## Maximum shift of a host atom and outward shift of the neighbours computed for point defects in crystals that contain lead

For 12 point defects in crystals that contain lead, maximum shift of a host atom and outward shift of the neighbours were calculated with SevenNet-0 using SevenNet and are tabulated below.

```
crystal,crystal structure,defect,max. shift of a host atom (Å),mean outward shift of neighbours (Å)
TiPbSO2,P4mm,"S vacancy, cell of 29 atoms",0.716,0.716
TaAlPb2O6,P4/mmm,"Ta-on-Pb antisite, cell of 30 atoms",0.398,-0.014
Pb2TeO5,C2/c,"O vacancy (site 2 of 3), cell of 31 atoms",0.327,-0.066
TiNbPb2O6,P4/mmm,"Pb vacancy, cell of 29 atoms",0.308,0.049
RuPbO4,P-42_1m,"Pb-on-Ru antisite, cell of 24 atoms",0.272,0.196
PbClF,P4/nmm,"Pb vacancy, cell of 23 atoms",0.270,0.267
BaPbSeS,R3m,"Se vacancy, cell of 27 atoms",0.253,0.190
PbF2,Pnma,"F vacancy (4-fold site), cell of 23 atoms",0.206,0.099
Ca3PbF8,Pm-3m,"Pb-on-Ca antisite, cell of 24 atoms",0.109,0.107
PbTe,rock salt,"Te vacancy, cell of 31 atoms",0.095,0.095
SiPbO3,cubic perovskite,"Si-on-Pb antisite, cell of 40 atoms",0.060,-0.059
Pb2TeSe,Pm,"Pb-on-Te antisite (site 3 of 3), cell of 24 atoms",0.043,0.002
```

No clear link between outward shift of the neighbours and maximum shift of a host atom appears in these data. Of all entries, the S vacancy in TiPbSO2 has the largest outward shift of the neighbours and the O vacancy in Pb2TeO5 the smallest outward shift of the neighbours, at 0.716 Å and -0.066 Å.